### Shear modulus and transverse speed of sound of crystals that contain gallium

For 7 crystals that contain gallium, the shear modulus and transverse speed of sound were calculated with SG4 using VASP 6.6.1. The results are given in the table. Synthesizability is not addressed by calculations of this type, and some of these crystals are hypothetical.

\begin{tabular}{lrrr}
\hline
crystal & structure & shear modulus (GPa) & transverse speed of sound (km/s) \\
\hline
Ga2In5Sb7 & R3m & 20.58 & 1.91 \\
Ga2TeSeS & Cc & 18.08 & 1.95 \\
Ga3CuP2Te2 & P-4m2 & 34.39 & 2.55 \\
Ga3CuP2Se2 & P-4m2 & 38.09 & 2.78 \\
Ga2In5N7 & R3m & 56.82 & 2.90 \\
Ga3CuP2S2 & P-4m2 & 42.24 & 3.12 \\
Al4GaAs3P2 & I-4m2 & 41.60 & 3.42 \\
\hline
\end{tabular}

Of the crystals in the table, Ga2In5N7 has the highest shear modulus (56.82 GPa) and Ga2TeSeS the lowest shear modulus (18.08 GPa). For most pairs of crystals in the table, the one with the higher transverse speed of sound also has the higher shear modulus. One deviation concerns Al4GaAs3P2 and Ga2In5N7: with 3.42 km/s against 2.90 km/s, Al4GaAs3P2 has the higher transverse speed of sound, yet its shear modulus, 41.60 GPa, is lower than the 56.82 GPa of Ga2In5N7. In the series Ga3CuP2S2 42.24 GPa, Ga3CuP2Se2 38.09 GPa, Ga3CuP2Te2 34.39 GPa, one element is replaced by the next member down its group, and the shear modulus decreases at each step.